The volume per atom, maximum atomic spin moment and density of 19 crystals that contain cobalt were obtained from PBE calculations performed with VASP and are collected in the table.

| crystal | structure | volume per atom (Å³) | max. spin moment of an atom (μB) | density (g/cm³) |
|---|---|---|---|---|
| Co3Mo | Cu3Au type | 11.536 | 0.3 | 9.8 |
| CoIrRu | Imm2 | 13.015 | 0.9 | 15.0 |
| KNaCo4Se4 | C2/m | 19.229 | 0.9 | 5.3 |
| TiCo2Sn | Heusler | 14.107 | 1.1 | 8.4 |
| CoCuRu2 | P-6m2 | 12.783 | 1.2 | 10.5 |
| KCo2Hg9 | P6/mmm | 25.178 | 1.3 | 10.8 |
| AlCoNiPt | Pmmm | 12.703 | 1.4 | 11.1 |
| Al2Co | P-3m1 | 14.131 | 1.4 | 4.4 |
| Co3Ni2Ru | P3m1 | 11.496 | 1.7 | 9.5 |
| Mn7Co | Pmmm | 11.303 | 2.0 | 8.1 |
| FeCo3B2 | Fmm2 | 8.800 | 2.1 | 8.0 |
| Fe3Co7 | P3m1 | 11.110 | 2.4 | 8.7 |
| FeCo2 | P-3m1 | 11.198 | 2.5 | 8.6 |
| FeCo9 | Amm2 | 10.912 | 2.5 | 8.9 |
| K2CoF4 | I4/mmm | 16.077 | 2.6 | 3.1 |
| MnFe4Co2Ni3 | P4mm | 11.125 | 2.6 | 8.5 |
| Fe2Co3Ag3 | P4mm | 13.906 | 2.9 | 9.1 |
| MnCoPdPt | Pmmm | 13.912 | 3.5 | 12.4 |
| EuAl9Co2 | P6/mmm | 17.367 | 6.6 | 4.1 |

The extremes of the volume per atom are given by KCo2Hg9 with 25.178 Å³ at the upper end and by FeCo3B2 with 8.800 Å³ at the lower end. The maximum atomic spin moment and the volume per atom appear to be unrelated within this set. When the crystals are divided according to whether they contain potassium, mean volumes per atom of 20.161 Å³ (for the 3 that do) and 12.463 Å³ (for the others) are found.